For 8 films with (11-20) faces, the work function and density of states near the Fermi level given below were calculated at the r2SCAN level using the unnamed plane-wave code. The geometries were not optimised in these runs but taken from relaxations performed with PBE.

| crystal | crystal structure | film | work function (eV) | DOS within 0.2 eV of the Fermi level (states/eV per atom) |
|---|---|---|---|---|
| GaHg2PtPb2(11-20) | R-3m | 4.7 Å | 3.90 | 0.52 |
| Al2Tl2CoAu(11-20) | R-3m | 8.4 Å | 4.34 | 0.59 |
| Zr2SnC(11-20) | P6_3/mmc | 8.4 Å | 3.50 | 0.47 |
| HfTaNb2N4(11-20) | P3m1 | 4.5 Å | 4.05 | 0.63 |
| FeCo(11-20) | R-3m | 8.9 Å | 4.07 | 0.90 |
| CaSi2(11-20) | R-3m | 9.7 Å | 3.71 | 0.31 |
| Ta3Nb2N5(11-20) | – | 7 Å, Nb at the surface | 4.08 | 0.48 |
| CoCuSi4(11-20) | R-3m | 3.9 Å | 4.52 | 0.32 |

For these crystals, work function and density of states near the Fermi level vary largely independently of one another.